## Calculated density of states near the Fermi level, formation energy, lattice parameter a and density for crystals of the Cu3Au type

The table below lists the density of states near the Fermi level, formation energy, lattice parameter a and density of 9 crystals of the Cu3Au type, all calculated with r2SCAN in VASP.

| crystal | DOS within 0.2 eV of the Fermi level (states/eV per atom) | formation energy (eV/atom) | a (Å) | density (g/cm³) |
|---|---|---|---|---|
| AlCu3 | 0.290 | -0.19 | 3.65 | 7.5 |
| VAg3 | 0.507 | 0.26 | 4.11 | 9.0 |
| GaAu3 | 0.344 | -0.02 | 4.10 | 16.0 |
| MgAg3 | 0.276 | -0.13 | 4.12 | 8.3 |
| TaAg3 | 1.711 | 0.71 | 4.13 | 11.9 |
| ZnAg3 | 0.257 | -0.01 | 4.04 | 9.8 |
| AlIr3 | 0.992 | -0.37 | 3.84 | 17.7 |
| Li3La | 1.351 | 0.28 | 4.80 | 2.4 |
| NbAg3 | 2.005 | 0.63 | 4.15 | 9.7 |

- TaAg3 has the highest formation energy here, 0.71 eV/atom, while AlIr3 has the lowest formation energy, -0.37 eV/atom.
- Crystals with a larger lattice parameter a mostly have a higher formation energy as well.
- The tendency does not hold everywhere. Compare MgAg3 and ZnAg3: the lattice parameter a is 4.12 Å for MgAg3 and 4.04 Å for ZnAg3, while the formation energy is -0.13 eV/atom for MgAg3 and -0.01 eV/atom for ZnAg3, so the formation energy of MgAg3 is lower.
- Replacing one element by heavier members of its group, VAg3 0.26 eV/atom, NbAg3 0.63 eV/atom, TaAg3 0.71 eV/atom, raises the formation energy each time.